Calculated Poisson's ratio, longitudinal speed of sound, bulk modulus and volume per atom of crystals of space group Pm that contain silicon

The following table summarizes the Poisson's ratio, longitudinal speed of sound, bulk modulus and volume per atom calculated for 17 crystals of space group Pm that contain silicon, where every calculation used PET-OMat-S in UPET.

```
crystal,Poisson's ratio,longitudinal speed of sound (km/s),bulk modulus (GPa),volume per atom (Å³)
ZrNb3Si4,0.25,7.0,173,16.066
PdPtSiGe,0.34,4.5,143,15.989
ZrTa3Si4,0.27,5.7,186,15.895
Zr2NbNiSi4,0.30,6.3,145,15.860
Pd2Pt2Si3Ge,0.33,4.7,149,15.616
TaNb2PdSi4,0.36,5.5,164,15.569
Pt3RuSi3Ge,0.32,4.9,177,15.283
NiPt3Si3Ge,0.33,4.6,159,14.935
Pd2PtRuSi4,0.33,5.2,159,14.794
Ti3IrSi4,0.31,6.2,157,14.534
ZrV3Si4,0.27,7.3,159,14.388
Ni2PtRuSi2Ge2,0.34,5.1,156,14.208
VCoPt2Si4,0.33,5.3,166,14.184
NiPd3Pt2Si3,0.39,4.7,182,14.175
Ti2V2NiSi3,0.28,7.3,160,13.908
Co2Pd2Si3Ge,0.30,5.9,159,13.681
Si5GeP2N6,0.29,8.7,146,13.501
```

The highest Poisson's ratio in the table is found for NiPd3Pt2Si3, at 0.39, and the lowest for ZrNb3Si4, at 0.25. The longitudinal speed of sound tends to decrease as the Poisson's ratio increases, so that crystals whose Poisson's ratio is higher mostly show a lower longitudinal speed of sound. For TaNb2PdSi4 and Pd2Pt2Si3Ge the tendency does not hold. With 0.36, the Poisson's ratio of TaNb2PdSi4 is higher than the 0.33 of Pd2Pt2Si3Ge, yet its longitudinal speed of sound, 5.5 km/s, is higher than 4.7 km/s. A mean Poisson's ratio of 0.27 is found for the 4 crystals that contain zirconium, against 0.33 for the remaining crystals. Replacing one element by its heavier group neighbour does not change the Poisson's ratio in a consistent direction along the series ZrV3Si4 0.27, ZrNb3Si4 0.25, ZrTa3Si4 0.27.